## Maximum atomic spin moment and density of states near the Fermi level computed for crystals of two elements

We used FLEUR MaX-R8.1 with LDA (VWN) to calculate the maximum atomic spin moment and density of states near the Fermi level of 12 crystals of two elements, and the table summarizes what came out. All structures were relaxed with PBEsol before these calculations.

```json
[
  {"crystal": "CoGe (R-3m)", "max. spin moment of an atom (μB)": 0.00, "DOS within 0.2 eV of the Fermi level (states/eV per atom)": 0.89},
  {"crystal": "V3Ga (Pm-3n)", "max. spin moment of an atom (μB)": 0.00, "DOS within 0.2 eV of the Fermi level (states/eV per atom)": 1.89},
  {"crystal": "Mn3Fe5 (Cmm2)", "max. spin moment of an atom (μB)": 2.13, "DOS within 0.2 eV of the Fermi level (states/eV per atom)": 1.38},
  {"crystal": "CoRh (WC type)", "max. spin moment of an atom (μB)": 1.75, "DOS within 0.2 eV of the Fermi level (states/eV per atom)": 1.42},
  {"crystal": "TiAg (CsCl type)", "max. spin moment of an atom (μB)": 0.63, "DOS within 0.2 eV of the Fermi level (states/eV per atom)": 1.27},
  {"crystal": "FeCo3 (Cu3Au type)", "max. spin moment of an atom (μB)": 2.42, "DOS within 0.2 eV of the Fermi level (states/eV per atom)": 1.30},
  {"crystal": "TbTe (rock salt)", "max. spin moment of an atom (μB)": 5.60, "DOS within 0.2 eV of the Fermi level (states/eV per atom)": 7.67},
  {"crystal": "NiIr (P-3m1)", "max. spin moment of an atom (μB)": 0.00, "DOS within 0.2 eV of the Fermi level (states/eV per atom)": 1.52},
  {"crystal": "CoCu2 (I4/mmm)", "max. spin moment of an atom (μB)": 1.52, "DOS within 0.2 eV of the Fermi level (states/eV per atom)": 0.89},
  {"crystal": "TiCu (CsCl type)", "max. spin moment of an atom (μB)": 0.47, "DOS within 0.2 eV of the Fermi level (states/eV per atom)": 1.30},
  {"crystal": "Fe3Pd2 (I4/mmm)", "max. spin moment of an atom (μB)": 2.83, "DOS within 0.2 eV of the Fermi level (states/eV per atom)": 0.83},
  {"crystal": "Mn2Te3 (R-3c)", "max. spin moment of an atom (μB)": 2.33, "DOS within 0.2 eV of the Fermi level (states/eV per atom)": 0.83}
]
```

Across this set, knowing the maximum atomic spin moment of a crystal says little about its density of states near the Fermi level.